# Elastic constant C11, mean nearest-neighbour distance and elastic constant C12 of crystals of space group I4/mcm

The table lists the elastic constant C11, mean nearest-neighbour distance and elastic constant C12 of 10 crystals of space group I4/mcm, as calculated with PBEsol in VASP 6.6.1.

| crystal | C11 (GPa) | mean nearest-neighbour distance (Å) | C12 (GPa) |
|---|---|---|---|
| Cs3CdCl5 | 18 | 2.90 | 7.6 |
| KAgF4 | 34 | 2.05 | 15.8 |
| SrS2 | 88 | 2.42 | 54.9 |
| PdSi2 | 273 | 2.45 | 92.2 |
| Al2Cu | 182 | 2.51 | 77.3 |
| SrTe2 | 61 | 3.00 | 40.3 |
| InTe | 40 | 3.00 | 11.6 |
| CsInSe2 | 36 | 2.86 | 9.6 |
| Zr2Fe | 186 | 2.67 | 147.6 |
| Hf2Ge | 262 | 2.74 | 89.5 |

The highest elastic constant C12 in the table is found for Zr2Fe (147.6 GPa), the lowest for Cs3CdCl5 (7.6 GPa). A tendency is seen for the elastic constant C12 to be higher in crystals whose elastic constant C11 is higher. This does not hold for PdSi2 and Zr2Fe. The elastic constant C11 of PdSi2 is higher, 273 GPa against 186 GPa, while its elastic constant C12 is lower, 92.2 GPa against 147.6 GPa.